The 11 crystals of space group P4/mmm considered here were each calculated with PET-OMat-S, using UPET 0.3.1, and their mean nearest-neighbour distance, minimum optical phonon frequency and maximum zone-centre phonon frequency without LO shift are collected in the table.

```
crystal      mean nearest-neighbour distance (Å)  min. optical phonon at Γ (cm⁻¹)  max. phonon at Γ, no LO shift (cm⁻¹)
Mg6CuAu                                    2.983                            60.42                                   298
YGaN2                                      2.332                          -246.63                                   530
Fe2Co5Ni                                   2.479                            61.92                                   274
FeNiPt2                                    2.636                           105.54                                   244
Rb2GaTlCl6                                 2.817                          -137.74                                   268
Al6Ni3PtRu2                                2.547                            60.05                                   397
Pt2SiGe                                    2.661                           -40.87                                   296
FeNiIr2                                    2.612                           116.67                                   240
Y2AlFeO6                                   2.016                          -135.23                                   810
TiTa2Co9                                   2.543                            98.41                                   275
La2YAlO6                                   2.123                          -264.81                                   820
```

The minimum optical phonon frequency ranges from -264.81 cm⁻¹ for La2YAlO6 to 116.67 cm⁻¹ for FeNiIr2. In the majority of cases, the crystals of higher minimum optical phonon frequency are those of lower maximum zone-centre phonon frequency without LO shift. Mg6CuAu and Rb2GaTlCl6 go against this tendency. Mg6CuAu has the higher minimum optical phonon frequency of the two (60.42 cm⁻¹ against -137.74 cm⁻¹). Yet its maximum zone-centre phonon frequency without LO shift is higher: 298 cm⁻¹ against 268 cm⁻¹. Taking separately the 3 crystals that contain yttrium, one finds a mean minimum optical phonon frequency of -215.56 cm⁻¹ for them and of 40.55 cm⁻¹ for the rest. The phonon frequencies are tabulated with imaginary values given as negative numbers. Any such value means that the structure, in this form, is not stable.